Computed Young's modulus, bulk modulus and maximum zone-centre phonon frequency without LO shift of crystals of space group Cmmm

The table below lists the Young's modulus, bulk modulus and maximum zone-centre phonon frequency without LO shift of 9 crystals of space group Cmmm, calculated with MACE-MPA-0 in MACE.

```json
[
  {"crystal": "Bi4TeSeO4", "Young's modulus (GPa)": 65, "bulk modulus (GPa)": 86, "max. phonon at Γ, no LO shift (cm⁻¹)": 454.5},
  {"crystal": "CrCoCl2F2", "Young's modulus (GPa)": 67, "bulk modulus (GPa)": 59, "max. phonon at Γ, no LO shift (cm⁻¹)": 361.0},
  {"crystal": "TaAl8CuRh2", "Young's modulus (GPa)": 137, "bulk modulus (GPa)": 116, "max. phonon at Γ, no LO shift (cm⁻¹)": 367.6},
  {"crystal": "Fe4Ni3Pt", "Young's modulus (GPa)": 202, "bulk modulus (GPa)": 182, "max. phonon at Γ, no LO shift (cm⁻¹)": 270.7},
  {"crystal": "Ba3ZrSn2O9", "Young's modulus (GPa)": 206, "bulk modulus (GPa)": 136, "max. phonon at Γ, no LO shift (cm⁻¹)": 685.2},
  {"crystal": "HfNb3O8", "Young's modulus (GPa)": 209, "bulk modulus (GPa)": 225, "max. phonon at Γ, no LO shift (cm⁻¹)": 572.6},
  {"crystal": "TiNb3O8", "Young's modulus (GPa)": 220, "bulk modulus (GPa)": 229, "max. phonon at Γ, no LO shift (cm⁻¹)": 613.0},
  {"crystal": "TaNb2P3", "Young's modulus (GPa)": 238, "bulk modulus (GPa)": 204, "max. phonon at Γ, no LO shift (cm⁻¹)": 406.4},
  {"crystal": "Fe14CoNi", "Young's modulus (GPa)": 242, "bulk modulus (GPa)": 200, "max. phonon at Γ, no LO shift (cm⁻¹)": 264.8}
]
```

The highest Young's modulus in the table belonged to Fe14CoNi, at 242 GPa, and the lowest to Bi4TeSeO4, at 65 GPa. In most cases, the crystals with the higher bulk modulus also showed the higher Young's modulus. HfNb3O8 and Fe14CoNi went against this trend. HfNb3O8 had the higher bulk modulus of the two (225 GPa against 200 GPa), yet its Young's modulus was lower: 209 GPa against 242 GPa. Averaged over the 3 crystals that contain niobium, the Young's modulus was 222 GPa. For the rest it was 153 GPa.